Here we compare 11 crystals of space group C2. We calculate their mean nearest-neighbour distance and density with PET-OMAD-S, using UPET 0.3.1. The mean atomic mass does not come from the calculations. It follows from the formula.

```
crystal,mean atomic mass (u),mean nearest-neighbour distance (Å),density (g/cm³)
CO2,15,1.3853,2.6
Al2B3N5,16,1.6396,3.4
LiV2BiO7,39,1.7813,4.7
ZrHf2TiNb2N6,64,2.1740,9.8
TaNb3N4,64,2.2075,10.0
Si8Ge2SnC,42,2.2147,3.6
Zn2Si2AsP3,44,2.2895,3.8
Zn4SiGe3As8,69,2.3948,5.2
Li2Al2Te3Se,66,2.5233,4.0
Cd2SeS,84,2.5533,5.3
ScTaAlGaSi2,63,2.6542,6.6
```

TaNb3N4 has the highest density in the table, 10.0 g/cm³, and CO2 has the lowest density, 2.6 g/cm³. On the whole, the crystals with the higher density also have the higher mean atomic mass.

TaNb3N4 and Cd2SeS break the tendency. The density is higher for TaNb3N4 (10.0 g/cm³, against 5.3 g/cm³), while the mean atomic mass is lower for TaNb3N4 (64 u, against 84 u). We see that Cd2SeS is less dense than TaNb3N4 despite its heavier atoms. Each atom of Cd2SeS takes up 26.379 Å³, while each atom of TaNb3N4 takes up 10.674 Å³. Because density is mass per atom divided by volume per atom, the larger volume decides the outcome. The 3 crystals that contain nitrogen have a mean density of 7.7 g/cm³, while the others average 4.5 g/cm³.

Such calculations say nothing about whether each crystal can be made. Some of the crystals listed exist only on paper.